Crystals of space group I-4m2 compared by minimum optical phonon frequency, elastic constant C11 and Poisson's ratio

For 15 crystals of space group I-4m2 we have calculated the minimum optical phonon frequency, elastic constant C11 and Poisson's ratio with PET-MAD-S 1.6, using UPET 0.3.1, and the results are collected in the following table.

```
crystal      min. optical phonon at Γ (cm⁻¹)  C11 (GPa)  Poisson's ratio
NbVC                                  180.80      404.5             0.30
Si2GeSnC2                             138.86      224.5             0.23
TiCuAgRu                              121.41      220.7             0.37
AlGa2P3                                99.33      152.3             0.24
AlCuAu2                                78.85      160.9             0.42
Zn3Be2SeS4                             75.76      145.8             0.27
AlGa2SbAs2                             69.45      118.5             0.25
W2Ge3C5                                59.92      310.2             0.36
Al5Sb3As2                              57.05      106.0             0.26
In2CuAsS2                              50.89      112.8             0.32
Ge5Pb                                  44.84       95.2             0.28
Au4BrN                                 38.90       97.9             0.46
Hg5TeSe4                               21.66       67.5             0.37
Hg5SeS4                                18.81       74.5             0.39
MgHg4Te3Se2                            17.87       63.7             0.36
```

The table suggests that the minimum optical phonon frequency generally follows the elastic constant C11: crystals whose elastic constant C11 is higher mostly have a minimum optical phonon frequency that is higher too. Looking closely, W2Ge3C5 and AlGa2P3 do not fit the pattern. The elastic constant C11 is 310.2 GPa for W2Ge3C5 and 152.3 GPa for AlGa2P3, while the minimum optical phonon frequency is 59.92 cm⁻¹ for W2Ge3C5 and 99.33 cm⁻¹ for AlGa2P3, so the minimum optical phonon frequency of W2Ge3C5 is lower.

Whether all of these crystals can be made is not something calculations of this kind reveal, and some exist only on paper.